For 13 crystals that contain lithium, the band gaps were calculated with MS2 using GPAW. The results are tabulated below. Structure relaxation had been done earlier with PBE. Mean atomic masses were taken from the chemical formulas, not from the calculations.

```
crystal               band gap (eV)  mean atomic mass (u)
SrLi2Nb2O7 (I4/mmm)           1.860                 33.28
LiIn2Ru (Heusler)             0.000                 84.41
LiInO2 (R-3m)                 2.445                 38.44
LiIn2Ir (Heusler)             0.000                107.20
Li2CN2 (I4/mmm)               3.808                 10.78
LiZnN (half-Heusler)          0.466                 28.78
LiIn2Pd (Heusler)             0.000                 85.75
LiIO4 (I4_1/a)                2.841                 32.97
NaLiS2 (P-6m2)                1.769                 23.51
Li4IN (R-3m)                  1.921                 28.11
LiHg (CsCl type)              0.000                103.77
Li6Br3N (Fm-3m)               2.660                 29.54
LiIn2Rh (Heusler)             0.000                 84.87
```

For the 5 entries that contain indium, the mean band gap came to 0.489 eV. For the others it came to 1.916 eV. Crystals with a higher mean atomic mass mostly had a smaller band gap. LiInO2 and LiZnN went against this tendency. LiInO2 had the higher mean atomic mass (38.44 u against 28.78 u), yet its band gap (2.445 eV) was larger than that of LiZnN (0.466 eV).